We begin with a table of 7 crystals of space group Cmmm and their net spin moment per atom, density and mean nearest-neighbour distance. The values come from calculations with PBEsol, carried out in the unnamed code. Whether all of these crystals can be made is a question that calculations of this kind leave open, and some of them exist only on paper.

| crystal | net moment per atom (μB) | density (g/cm³) | mean nearest-neighbour distance (Å) |
|---|---|---|---|
| Co3Ir | 1.194 | 13.349 | 2.5245 |
| Co3Pt | 1.355 | 13.078 | 2.5483 |
| Zr2HfVN4 | 0.130 | 8.816 | 2.2175 |
| Cr5Fe | 0.293 | 7.906 | 2.4194 |
| LaGdCuO4 | 1.000 | 7.593 | 2.1440 |
| Fe4TeSeO12 | 0.316 | 6.033 | 1.8749 |
| V3CrO8 | 0.413 | 4.819 | 1.8868 |

If we compare the mean nearest-neighbour distance with the density, we see a general tendency for a larger mean nearest-neighbour distance to come with a higher density. We should not read too much into this tendency. For Co3Pt the mean nearest-neighbour distance is 2.5483 Å and for Co3Ir it is 2.5245 Å, so Co3Pt has the larger mean nearest-neighbour distance. Its density, however, is lower, at 13.078 g/cm³ against 13.349 g/cm³.